### Lattice parameter b and lattice parameter a of crystals of space group Pmmm that contain iridium

The table covers 6 crystals of space group Pmmm that contain iridium. Its columns give the lattice parameter b and lattice parameter a, computed with PET-OMAD-S in UPET 0.3.1. Bear in mind that the mean atomic mass is not a computed value. The formula fixes it.

```
crystal,b (Å),a (Å),mean atomic mass (u)
Al6PtIr2,4.27,2.79,82.38
Al3CuPtIr,4.16,2.83,88.63
AgIrRu2,3.83,2.69,125.56
Al5Ir,3.83,2.86,54.52
PdIr,3.82,2.72,149.32
RhIr,3.81,2.69,147.56
```

3 crystals in the table contain aluminium. Their mean lattice parameter a is 2.83 Å. The rest average 2.70 Å. Crystals with a larger lattice parameter a tend to have a lower mean atomic mass. The rule is not strict. Compare PdIr and AgIrRu2. PdIr has the larger lattice parameter a, 2.72 Å against 2.69 Å. But its mean atomic mass, 149.32 u, is higher than the 125.56 u of AgIrRu2.